## Calculated lattice parameter a, transverse speed of sound and bulk modulus of crystals with the cubic perovskite structure

For 8 crystals with the cubic perovskite structure we tabulate the lattice parameter a, transverse speed of sound and bulk modulus. These are computed results, obtained with SevenNet-l3i5 using SevenNet 0.13.0.

```json
[
  {"crystal": "KSnF3", "a (Å)": 4.71, "transverse speed of sound (km/s)": 2.10, "bulk modulus (GPa)": 42.1},
  {"crystal": "PbBiO3", "a (Å)": 4.37, "transverse speed of sound (km/s)": 2.15, "bulk modulus (GPa)": 110.5},
  {"crystal": "SrZrO3", "a (Å)": 4.20, "transverse speed of sound (km/s)": 4.11, "bulk modulus (GPa)": 154.1},
  {"crystal": "ZrGeO3", "a (Å)": 4.14, "transverse speed of sound (km/s)": 3.31, "bulk modulus (GPa)": 152.6},
  {"crystal": "SrHfO3", "a (Å)": 4.14, "transverse speed of sound (km/s)": 3.63, "bulk modulus (GPa)": 164.4},
  {"crystal": "RbNiF3", "a (Å)": 4.13, "transverse speed of sound (km/s)": 2.99, "bulk modulus (GPa)": 82.4},
  {"crystal": "NbPbO3", "a (Å)": 4.12, "transverse speed of sound (km/s)": 2.73, "bulk modulus (GPa)": 165.4},
  {"crystal": "SrTiO3", "a (Å)": 3.94, "transverse speed of sound (km/s)": 4.48, "bulk modulus (GPa)": 165.5}
]
```

The highest bulk modulus in the table belongs to SrTiO3, at 165.5 GPa, and the lowest to KSnF3, at 42.1 GPa. As a general trend, a crystal with a higher bulk modulus tends to have a smaller lattice parameter a. The trend does not hold for SrZrO3 and RbNiF3. Although the bulk modulus of SrZrO3 is higher (154.1 GPa against 82.4 GPa), its lattice parameter a of 4.20 Å is larger than the 4.13 Å of RbNiF3. Of the crystals in the table, 3 contain strontium. Their bulk modulus averages 161.3 GPa, against 110.6 GPa for the others. Substituting one element by its heavier neighbour in the same group does not shift the bulk modulus consistently one way, as the series SrTiO3 165.5 GPa, SrZrO3 154.1 GPa, SrHfO3 164.4 GPa shows.